### Results for point defects in crystals that contain cobalt: distance to the site's neighbours and change in volume per atom

The table below lists the distance to the site's neighbours and change in volume per atom of 16 point defects in crystals that contain cobalt, as calculated with SevenNet-0 in SevenNet.

| crystal | crystal structure | defect | mean distance to neighbours (Å) | change in volume (%) |
|---|---|---|---|---|
| Co3O4 | Fd-3m | Al-doped, cell of 28 atoms | 1.8174 | −0.8 |
| Co3Mo | P6_3/mmc | Mn-doped, cell of 24 atoms | 2.5153 | −0.8 |
| TiCo3 | Cu3Au type | Mo-doped, cell of 32 atoms | 2.5268 | −0.1 |
| Al3CoAg2 | P3m1 | B-doped, cell of 24 atoms | 1.9060 | 0.0 |
| Co2Pd | CdI2 type | 5.56% Ga, −1% biaxial strain in the (0001) plane | 2.6005 | 0.1 |
| Al9Co7 | Pm-3m | Zn-doped, cell of 32 atoms | 2.7001 | 0.1 |
| FeCo2Si | Heusler | Ni-doped, cell of 32 atoms | 2.4440 | 0.1 |
| ZrCoH3 | Cmcm | 25% Ni | 1.7331 | 0.3 |
| Fe3Co5Pt2 | P4/mmm | Ni-doped, cell of 40 atoms | 2.4503 | 1.3 |
| Co2NiCu | Pmm2 | 25% Pt | 2.5538 | 1.4 |
| Fe3Co2Ni | P4/mmm | 16.7% Cu, −3% biaxial strain in the (001) plane | 2.4824 | 1.5 |
| Fe2Co3Ni3 | P-4m2 | Au-doped, cell of 32 atoms | 2.5962 | 1.9 |
| Co3NiSiGe | Pm | 8.33% Pd | 2.6456 | 2.5 |
| CoWSi4 | P4/mmm | Al-doped, cell of 24 atoms | 2.4720 | 3.2 |
| Fe5Co4Pd | P4/mmm | 25% Ru | 2.5785 | 5.1 |
| CoPtO2 | R-3m | 25% Ag | 2.1156 | 8.9 |

In this table, distance to the site's neighbours and change in volume per atom show no clear relation to each other. Although the distance to the site's neighbours of Co2Pd with 5.56% Ga (2.6005 Å) is close to that of Fe5Co4Pd with 25% Ru (2.5785 Å), their change in volume per atom differs clearly, at 0.1 % against 5.1 %.